Calculated values only: maximum atomic spin moment and maximum gap near the Fermi level of 7 point defects in crystals that contain cadmium, obtained with VASP 6.6.1 at the B3LYP level. Before these calculations, all structures had been relaxed using PBEsol.

| crystal | crystal structure | defect | max. spin moment of an atom (μB) | max. gap near the Fermi level (eV) |
|---|---|---|---|---|
| CsGdCdTe3 | Cmcm | Bi-doped, cell of 36 atoms | 6.9 | 1.07 |
| Cd2TeS | P3m1 | Mn-doped, +3% biaxial strain in the (0001) plane, cell of 36 atoms | 4.4 | 1.47 |
| ZnIn4CdO8 | F-43m | 12.5% N | 0.5 | 1.15 |
| Be4CdSe2S3 | R3m | Be-on-S antisite (site 1 of 3), cell of 40 atoms | 0.4 | 1.34 |
| CdHgS2 | P3m1 | As-doped, cell of 36 atoms | 0.2 | 0.66 |
| HgCdTe2 | R3m | Hg vacancy, cell of 27 atoms | 0.2 | 0.44 |
| MgCdSeS | P3m1 | Sb-doped, cell of 36 atoms | 0.0 | 1.77 |

Of all entries, Sb-doped MgCdSeS has the largest maximum gap near the Fermi level (1.77 eV) and the Hg vacancy in HgCdTe2 the smallest (0.44 eV). No clear relation between maximum atomic spin moment and maximum gap near the Fermi level shows up in this table. Splitting the table, the 4 crystals that contain sulfur give a mean maximum gap near the Fermi level of 1.31 eV, and the remaining ones 0.89 eV.